Crystals of space group R3m: density, band gap and volume per atom

GPAW calculations at the PBE+D3 level provide the density, band gap and volume per atom listed here for 12 crystals of space group R3m. Mean atomic masses in the table follow from the formulas and are not results of the calculations.

```
crystal  density (g/cm³)  band gap (eV)  mean atomic mass (u)  volume per atom (Å³)
ZnGeN2             5.843           0.00                 41.51                 11.80
InTe               5.601           0.16                121.21                 35.94
InSe               5.423           0.26                 96.90                 29.67
GaInSbP            5.082           0.00                 84.32                 27.55
MgSnN2             5.002           0.00                 42.76                 14.19
ZnSiN2             4.750           0.66                 30.37                 10.62
AlInAs2            4.690           0.50                 72.91                 25.81
InS                4.606           0.71                 73.44                 26.48
GaBPN              4.322           0.69                 31.38                 12.06
Mg2TeS             3.157           1.54                 52.07                 27.39
MgSiN2             3.056           1.56                 20.10                 10.92
LiHO               1.717           4.81                  7.98                  7.72
```

Of all entries, InTe has the largest volume per atom, at 35.94 Å³, and LiHO the smallest, at 7.72 Å³. Where the mean atomic mass is higher, the volume per atom tends to be larger too. One exception is ZnGeN2: its mean atomic mass is higher than that of GaBPN (41.51 u against 31.38 u), yet its volume per atom is smaller (11.80 Å³ against 12.06 Å³).